# Films that contain manganese: mean nearest-neighbour distance, net spin moment per atom and surface energy

Listed below are 6 films that contain manganese. For each, the mean nearest-neighbour distance, net spin moment per atom and surface energy were obtained by calculation with PBEsol in VASP.

| crystal | crystal structure | film | mean nearest-neighbour distance (Å) | net moment per atom (μB) | surface energy (J/m²) |
|---|---|---|---|---|---|
| Mn2Fe3(100) | C2/m | 17.2 Å | 2.3797 | 1.79 | 3.30 |
| MnFeNiPd(110) | P4mm | 3.8 Å | 2.4192 | 2.02 | 2.08 |
| MnInNi2(110) | Heusler | 6.3 Å | 2.4975 | 1.08 | 1.59 |
| Mn2FeSn(100) | Ama2 | 4.2 Å | 2.5127 | 2.24 | 1.73 |
| MnSb(11-20) | NiAs type | 6.0 Å | 2.6573 | 1.67 | 1.23 |
| MnTe(11-20) | NiAs type | 8.3 Å | 2.7042 | 1.93 | 0.62 |

With respect to the mean nearest-neighbour distance, the extremes are MnTe(11-20) at 2.7042 Å and Mn2Fe3(100) at 2.3797 Å. The surface energy and the mean nearest-neighbour distance tend to move in opposite directions across the table. An exception is Mn2FeSn(100) compared with MnInNi2(110). Although Mn2FeSn(100) has the higher surface energy, 1.73 J/m² against 1.59 J/m², its mean nearest-neighbour distance of 2.5127 Å is larger than the 2.4975 Å of MnInNi2(110).